**Computed effective electron mass, effective hole mass and minimum direct gap of crystals that contain zinc**

What you see in the table are the effective electron mass, effective hole mass and minimum direct gap of 7 crystals that contain zinc, calculated with PBE+D3 using GPAW 26.7.0. The geometry of each crystal comes from an earlier relaxation with PBE.

```
crystal       structure  electron mass (mₑ)  hole mass (mₑ)  minimum direct gap (eV)
Zn2Be2SeS3         P3m1                 0.2            0.41                     2.03
ZnHg2S3              C2                 0.5            0.81                     1.61
Ca2Zn2SeS3         P3m1                 0.2            0.48                     1.57
ZnHg2Se3             C2                 0.4            1.05                     1.05
MgZnCdTe3          P3m1                 0.1            0.23                     0.90
ZnCd2TeSe2         P3m1                 0.1            0.16                     0.53
Zn2Cd4Te3Se3         Cm                 0.1            0.16                     0.47
```

The effective electron mass and the minimum direct gap mostly go up together here. Where the effective electron mass is larger, the minimum direct gap is usually larger too. One pair that breaks the pattern is ZnHg2Se3 and Zn2Be2SeS3. The effective electron mass of ZnHg2Se3 is 0.4 mₑ and that of Zn2Be2SeS3 is 0.2 mₑ, yet the minimum direct gap of ZnHg2Se3, 1.05 eV, is smaller than the 2.03 eV of Zn2Be2SeS3. Of all the crystals here, Zn2Be2SeS3 has the largest minimum direct gap, at 2.03 eV, and Zn2Cd4Te3Se3 has the smallest, at 0.47 eV.